Worked example: mean nearest-neighbour distance and maximum zone-centre phonon frequency without LO shift of crystals that contain zinc

Below are 12 crystals that contain zinc. For each one the mean nearest-neighbour distance and maximum zone-centre phonon frequency without LO shift were calculated with PBEsol, using VASP 6.6.1.

```
crystal            mean nearest-neighbour distance (Å)  max. phonon at Γ, no LO shift (cm⁻¹)
Zn2SiGeN4 (Pc)                                    1.84                                861.42
MgZnSnO4 (Imma)                                   2.01                                686.71
MgZnNF (P-6m2)                                    2.03                                430.85
Mg2ZnCd3O6 (P2/m)                                 2.11                                525.83
MgZn6O7 (C2/m)                                    2.12                                514.36
Zn5TeS4 (I-4m2)                                   2.36                                318.37
MgZn3Se2S2 (P3m1)                                 2.39                                363.27
ZnSe (P6_222)                                     2.48                                238.95
CaZnCdSe3 (P3m1)                                  2.57                                251.20
ZnHg2Te3 (C2)                                     2.69                                198.25
KZnP (P6_3/mmc)                                   2.70                                326.52
SrZn2Ge2 (I4/mmm)                                 2.70                                230.12
```

Crystals with a larger mean nearest-neighbour distance mostly have a lower maximum zone-centre phonon frequency without LO shift. Compare KZnP and ZnSe. The mean nearest-neighbour distance is larger for KZnP, 2.70 Å against 2.48 Å. Still, the maximum zone-centre phonon frequency without LO shift of KZnP is higher, 326.52 cm⁻¹ against 238.95 cm⁻¹.